Computed band gaps for crystals that contain tin

For 16 crystals that contain tin, the table gives the band gaps as calculated with PBE in GPAW 26.7.0 with local orbitals. Structural relaxation had been carried out separately, with PBEsol. Only the mean atomic mass is taken directly from the formula. PBE usually gives band gaps smaller than those measured. Whether every one of these crystals can be made is not settled by such calculations. Some exist only on paper.

| crystal | mean atomic mass (u) | band gap (eV) |
|---|---|---|
| Si4GeSn (P-1) | 50.61 | 0.52 |
| SiGe2SnO8 (Imm2) | 35.00 | 1.57 |
| CdSnP2 (R3m) | 73.27 | 0.00 |
| SnSiO4 (P2) | 35.13 | 2.36 |
| LiInSn2O6 (Pmm2) | 45.52 | 0.90 |
| CdSnAs2 (R3m) | 95.24 | 0.00 |
| TaFeSn2O6 (Fm-3m) | 57.02 | 0.00 |
| Ge3Sn (C2/m) | 84.15 | 0.00 |
| SiGe2SnO8 (Pmmm) | 35.00 | 1.35 |
| CaTi2SnO6 (Pmm2) | 35.05 | 1.69 |
| Zr4Ge3Sn (P3m1) | 87.69 | 0.00 |
| TiSnSe4O12 (P-1) | 37.47 | 2.57 |
| Zn2GeSnO6 (R3) | 41.81 | 1.35 |
| SnC2 (P-3m1) | 47.58 | 0.00 |
| SnSe2O6 (P2_1/c) | 41.41 | 3.16 |
| Si2SnO6 (C222) | 30.10 | 3.33 |

On the whole, the mean atomic mass falls as the band gap rises, though not in every case. A counterexample is SnSe2O6, whose band gap of 3.16 eV is larger than the 1.35 eV of SiGe2SnO8 (Pmmm), while its mean atomic mass, 41.41 u, is higher than the 35.00 u found for SiGe2SnO8 (Pmmm). TiSnSe4O12 likewise departs from the trend. With a larger band gap than SiGe2SnO8 (Imm2) (2.57 eV against 1.57 eV), it has a mean atomic mass that is higher, 37.47 u against 35.00 u. The mean band gap is 1.83 eV for the 10 crystals that contain oxygen and 0.09 eV for all others.